For 10 point defects in crystals that contain oxygen, the following table gives the substitution energy and gap between filled and empty levels as calculated with PBEsol in VASP.

\begin{tabular}{lrrrr}
\hline
crystal & crystal structure & defect & substitution energy (eV) & gap between filled and empty levels (eV) \\
\hline
ScNbSi2O8 & I-4m2 & Ta-doped, cell of 48 atoms & -0.7 & 2.969 \\
Sr3Ti2O7 & I4/mmm & Se-doped, cell of 48 atoms & 5.4 & 1.285 \\
ZnGeO3 & Pnma & P-doped, cell of 40 atoms & 6.2 & 0.252 \\
ZrTiO4 & Pmc2\_1 & Cl-doped, cell of 24 atoms & 3.3 & 0.107 \\
La2Ti2O7 & Cmc2\_1 & Ga-doped, cell of 44 atoms & 6.1 & 0.022 \\
Mg2Zn3O5 & Cm & Ga-doped, cell of 30 atoms & -0.2 & 0.000 \\
Si2CO2 & – & Al-doped, sheet, cell of 20 atoms & 1.2 & 0.000 \\
ZrHfTi2O8 & P2 & Ta-doped, cell of 24 atoms & 1.4 & 0.000 \\
BaZrP2O8 & P-3m1 & Si-doped, cell of 36 atoms & 1.6 & 0.000 \\
ScGa2InO6 & R3 & Hg-doped, cell of 40 atoms & 4.6 & 0.000 \\
\hline
\end{tabular}

For these crystals, the substitution energy and the gap between filled and empty levels appear to vary independently of each other. All defects here are neutral. Their energies refer to atoms exchanged with the pure elements.